Each row of the table is one of 10 crystals that contain magnesium, and the columns give the density, mean nearest-neighbour distance and band gap. These numbers were not measured but calculated, with PBE in VASP.

```
crystal,structure,density (g/cm³),mean nearest-neighbour distance (Å),band gap (eV)
MgBe3O4,I-42m,2.9,1.7090,5.69
MgSi2GeO6,R3,3.2,1.8241,3.57
MgCdGe2O6,R3,5.7,1.9531,2.28
Mg3ZnO4,P3m1,3.4,1.9925,2.08
Mg3ZnSe4,Cmmm,4.6,2.7060,0.43
Li2Mg4GaAg,P4/mmm,3.2,2.8827,0.00
Mg3Cd3Sn2O8,Pmm2,6.1,2.1859,0.00
Mg3SnSe4,Pm-3m,4.6,2.8412,0.00
Mg7Ta,Fm-3m,3.5,3.1003,0.00
Mg2Sn3O5,R3m,4.9,2.1177,0.00
```

Of all the crystals in the table, Mg7Ta has the largest mean nearest-neighbour distance, at 3.1003 Å, and MgBe3O4 has the smallest mean nearest-neighbour distance, at 1.7090 Å. In this table, a larger band gap mostly comes with a smaller mean nearest-neighbour distance. We should read this as a tendency, since not every pair of crystals follows it. We can see an exception when we compare Mg3ZnSe4 with Mg2Sn3O5. Mg3ZnSe4 has the larger band gap (0.43 eV against 0.00 eV), and yet its mean nearest-neighbour distance of 2.7060 Å is larger than the 2.1177 Å of Mg2Sn3O5.